Volume per atom and density in a set of elemental crystals

The table lists the volume per atom and density of 11 elemental crystals. All values were calculated with BLYP+D4 in the unnamed code.

| crystal | volume per atom (Å³) | density (g/cm³) |
|---|---|---|
| C (diamond) | 5.68 | 3.51 |
| Ru (hcp) | 13.88 | 12.09 |
| Os (hcp) | 14.35 | 22.01 |
| W (fcc) | 16.29 | 18.74 |
| Ti (fcc) | 17.15 | 4.63 |
| Ti (hcp) | 17.22 | 4.62 |
| Ge (I4_1/amd) | 19.45 | 6.20 |
| Mg (hcp) | 23.22 | 1.74 |
| Sn (I4_1/amd) | 28.41 | 6.94 |
| Gd (hcp) | 32.33 | 8.08 |
| I (I4/mmm) | 38.42 | 5.49 |

No clear link between the density and the volume per atom appears in this table. Mean atomic mass over volume per atom gives the density. The masses are in u and the volumes in Å³. A factor of 1.6605 turns this ratio into g/cm³. Os has the highest density in the table, at 22.01 g/cm³. Mg has the lowest, at 1.74 g/cm³.